Calculated band gaps of crystals of space group P2_1 that contain oxygen

I calculated the band gaps of 6 crystals of space group P2_1 that contain oxygen with HSEsol, using VASP 6.6.1, and put the results in the table below. The crystal structures come from a prior PBE relaxation. The average atomic mass is fixed by the formula, so it doesn't depend on the calculations.

```
crystal   band gap (eV)  mean atomic mass (u)
TiGeAs2O          0.805                 57.27
SnSiO4            4.210                 35.13
AlPO4             7.267                 20.33
SiGeO4            5.873                 27.45
SiGeN2O           5.158                 28.95
SiCO4             7.956                 17.35
```

In this table the band gap and the mean atomic mass put the crystals in exactly opposite orders. The mean band gap is 3.945 eV among the 3 crystals that contain germanium, against 6.478 eV among those that don't.